**Calculated mean nearest-neighbour distance, formation energy and band gap for crystals that contain hydrogen**

This table holds calculated mean nearest-neighbour distance, formation energy and band gap for 9 crystals that contain hydrogen. The method was r2SCAN, run in VASP 6.6.1.

```
crystal             structure  mean nearest-neighbour distance (Å)  formation energy (eV/atom)  band gap (eV)
GaH2F                  P4/mmm                                1.758                      -0.770           0.00
CsBaH3       cubic perovskite                                2.807                      -0.402           2.55
SrAsH                     R3m                                1.947                      -0.879           0.99
TiV2H4                 I4_1/a                                1.812                      -0.318           0.00
CsSrH3       cubic perovskite                                2.635                      -0.479           3.25
K3SiH7                 P4/mbm                                2.013                      -0.252           3.53
AlH2F                  P4/mmm                                1.713                      -1.296           3.09
CsCaH3       cubic perovskite                                2.495                      -0.508           3.63
Na2InH4BrO4            P4/nmm                                1.421                      -1.451           3.93
```

The formation energy ranges from -1.451 eV/atom for Na2InH4BrO4 to -0.252 eV/atom for K3SiH7. Crystals with a larger mean nearest-neighbour distance tend to have a higher formation energy as well. The rule is not strict. CsCaH3 and TiV2H4 break the pattern. With 2.495 Å against 1.812 Å, CsCaH3 has the larger mean nearest-neighbour distance. Its formation energy of -0.508 eV/atom is lower than the -0.318 eV/atom of TiV2H4. Down one group of the periodic table the formation energy climbs step by step: CsCaH3 -0.508 eV/atom, CsSrH3 -0.479 eV/atom, CsBaH3 -0.402 eV/atom.